The table lists the Debye temperature, Poisson's ratio and formation energy of 7 crystals that contain gallium, calculated with PBE in VASP. Such calculations leave open whether all of these crystals can be made. Several are known only on paper.

| crystal | elastic Debye temperature (K) | Poisson's ratio | formation energy (eV/atom) |
|---|---|---|---|
| Al2Ga2Sb2AsP (Pm) | 307.8 | 0.253 | -0.25 |
| AlGaInP3 (Imm2) | 391.4 | 0.258 | -0.41 |
| ScGaO3 (R32) | 595.0 | 0.315 | -2.63 |
| AlGaBiP (Pmm2) | 262.3 | 0.264 | -0.13 |
| MgZnGa4O8 (F-43m) | 562.3 | 0.300 | -1.95 |
| AlGaPN (P222_1) | 546.8 | 0.257 | -0.48 |
| GaIn2As2P (Imm2) | 273.7 | 0.267 | -0.26 |

Crystals with a higher Debye temperature tend to have a lower formation energy, though not in every case. Al2Ga2Sb2AsP has a higher Debye temperature than GaIn2As2P (307.8 K against 273.7 K). Its formation energy, at -0.25 eV/atom, is nevertheless higher than the -0.26 eV/atom of GaIn2As2P.